The table lists densities of states near the Fermi level for 11 crystals of four elements, calculated with PBE in GPAW 26.7.0. The calculations start from structures that had previously been relaxed with PBEsol. The mean atomic mass depends only on the formula of a crystal and is therefore not part of the calculated results.

```
crystal	structure	mean atomic mass (u)	DOS within 0.2 eV of the Fermi level (states/eV per atom)
CaNi4Si2Pb	P-6m2	67.3	0.66
LiLaAu4Ge4	P4mm	122.4	0.42
YFeNiSi2	I-4m2	51.9	0.59
NiIr2Mo2Si4	P3m1	83.0	0.47
Al4SbPN2	Pmm2	36.1	0.13
BaSrRu2O6	Amm2	52.3	0.65
Zn3PtSiS2	R-3m	69.1	0.50
ZrHfNb2N4	Pmm2	63.9	0.37
CoNiIrSi6	P3m1	53.2	0.24
Ti3Co3Si2Ge	P-6	49.9	0.76
FeCo3Cu3Mo	P-4m2	64.9	1.01
```

No clear connection between mean atomic mass and density of states near the Fermi level can be seen among these crystals. For ZrHfNb2N4 and FeCo3Cu3Mo, the mean atomic mass is nearly equal (63.9 u against 64.9 u), whereas the density of states near the Fermi level differs markedly (0.37 states/eV per atom against 1.01 states/eV per atom).